**Crystals that contain oxygen: band gap, density and volume per atom**

The table below holds 11 crystals that contain oxygen. Its columns give the band gap, density and volume per atom. The values come from calculations with PBE+SOC in VASP 6.6.1.

```json
[
  {"crystal": "HfO2", "structure": "fluorite", "band gap (eV)": 3.780, "density (g/cm³)": 10.71, "volume per atom (Å³)": 10.881},
  {"crystal": "PbTiO3", "structure": "cubic perovskite", "band gap (eV)": 1.594, "density (g/cm³)": 8.10, "volume per atom (Å³)": 12.425},
  {"crystal": "SnO2", "structure": "fluorite", "band gap (eV)": 0.000, "density (g/cm³)": 7.40, "volume per atom (Å³)": 11.268},
  {"crystal": "BaSnO3", "structure": "cubic perovskite", "band gap (eV)": 0.320, "density (g/cm³)": 6.88, "volume per atom (Å³)": 14.675},
  {"crystal": "ZrO2", "structure": "fluorite", "band gap (eV)": 3.307, "density (g/cm³)": 6.11, "volume per atom (Å³)": 11.170},
  {"crystal": "In2O", "structure": "Pn-3m", "band gap (eV)": 0.000, "density (g/cm³)": 6.01, "volume per atom (Å³)": 22.628},
  {"crystal": "Cu2O", "structure": "Pn-3m", "band gap (eV)": 0.381, "density (g/cm³)": 5.94, "volume per atom (Å³)": 13.327},
  {"crystal": "BaTiO3", "structure": "cubic perovskite", "band gap (eV)": 1.653, "density (g/cm³)": 5.89, "volume per atom (Å³)": 13.139},
  {"crystal": "SrTiO3", "structure": "cubic perovskite", "band gap (eV)": 1.757, "density (g/cm³)": 4.97, "volume per atom (Å³)": 12.269},
  {"crystal": "CaTiO3", "structure": "cubic perovskite", "band gap (eV)": 1.817, "density (g/cm³)": 3.84, "volume per atom (Å³)": 11.744},
  {"crystal": "MgO", "structure": "rock salt", "band gap (eV)": 4.482, "density (g/cm³)": 3.50, "volume per atom (Å³)": 9.571}
]
```

Crystals with a larger band gap mostly have a smaller volume per atom. This is a tendency, not a strict rule. An exception appears with BaTiO3 and SnO2. Of the two, BaTiO3 has the larger band gap: 1.653 eV versus 0.000 eV. Its volume per atom, however, is larger: 13.139 Å³ versus 11.268 Å³. The series CaTiO3 1.817 eV, SrTiO3 1.757 eV, BaTiO3 1.653 eV replaces one element by the next one down its group. The band gap goes down every time.